## Change in volume per atom and distance to the site's neighbours of point defects in crystals that contain tellurium

For 7 point defects in crystals that contain tellurium I calculated change in volume per atom and distance to the site's neighbours with MACE-MPA-0. The runs were done in MACE 0.3.16, and the results are in the table.

| crystal | crystal structure | defect | change in volume (%) | mean distance to neighbours (Å) |
|---|---|---|---|---|
| K9Te3H2F | P-3m1 | Sb-doped, cell of 30 atoms | 1.522 | 3.754 |
| Zn2TeSe | P-4m2 | I-doped, cell of 32 atoms | 0.660 | 2.880 |
| HgZnTe2 | P-4m2 | 12.5% Bi | 0.418 | 2.782 |
| PbTe | rock salt | Sb-doped, cell of 32 atoms | -0.522 | 3.205 |
| GeTe | R3m | 3.7% Cr | -0.917 | 2.927 |
| Cd3Te2Se | C222 | Li-doped, cell of 24 atoms | -1.585 | 2.775 |
| ScTe | P6_3/mmc | 25% W | -3.627 | 2.777 |

Distance to the site's neighbours ranges from 2.775 Å for Li-doped Cd3Te2Se to 3.754 Å for Sb-doped K9Te3H2F. As a rule, change in volume per atom and distance to the site's neighbours go up together here: a larger change in volume per atom mostly comes with a larger distance to the site's neighbours. I-doped Zn2TeSe and Sb-doped PbTe do not fit the tendency. The change in volume per atom of I-doped Zn2TeSe is larger (0.660 % against -0.522 %), while its distance to the site's neighbours is smaller (2.880 Å against 3.205 Å).